The table lists formation energy and mean nearest-neighbour distance for 8 crystals of space group P-4m2. All values were calculated at the PET-OMat-S+D3(BJ) level with UPET 0.3.1.

```
crystal     formation energy (eV/atom)  mean nearest-neighbour distance (Å)
HgPbTe2                         −0.064                                2.932
ZrTiCo2Sb2                      −0.740                                2.558
CsRbMgSe2                       −0.829                                3.010
CsKMgSe2                        −0.854                                2.976
CsNaMgSe2                       −0.802                                2.921
HgZnTe2                         −0.225                                2.697
Hg4TeS3                         −0.151                                2.608
LiAlI4                          −0.886                                2.687
```

Mean nearest-neighbour distance: maximum 3.010 Å for CsRbMgSe2, minimum 2.558 Å for ZrTiCo2Sb2. There is no evident relation between formation energy and mean nearest-neighbour distance among these crystals. For CsNaMgSe2 2.921 Å, CsKMgSe2 2.976 Å, CsRbMgSe2 3.010 Å, where only one element changes down its group, each step raises mean nearest-neighbour distance.